Crystals that contain chlorine: calculated band gaps

For 9 crystals that contain chlorine, the band gaps listed in the table are results of calculations carried out with ABINIT at the PBEsol level. The geometries entering these calculations stem from an earlier relaxation with PBE. Mean atomic masses are included for reference and follow from the formulas rather than from any calculation.

```
crystal,mean atomic mass (u),band gap (eV)
ZnCl2 (I-42d),45,3.976
CsRbMg2Cl6 (P-6m2),48,4.830
Rb2ClF (P4/mbm),56,4.267
LaCl3 (P6_3/m),61,3.804
Cs2Zn2Br3Cl3 (P-6m2),74,3.393
In2BrCl (P4/mmm),86,1.020
HgCl2 (I-42d),90,2.071
Cs2SnI3Cl3 (Fmm2),97,0.776
CsPbBr2Cl (P4/mmm),107,1.712
```

Of the crystals in the table, CsRbMg2Cl6 has the largest band gap, at 4.830 eV, while Cs2SnI3Cl3 has the smallest, at 0.776 eV. The data suggest that the mean atomic mass is generally lower in crystals whose band gap is larger. A counterexample is provided by CsRbMg2Cl6, whose band gap is larger than that of ZnCl2 (4.830 eV against 3.976 eV) while its mean atomic mass is higher (48 u against 45 u).

It is well known that PBEsol tends to give band gaps smaller than those measured.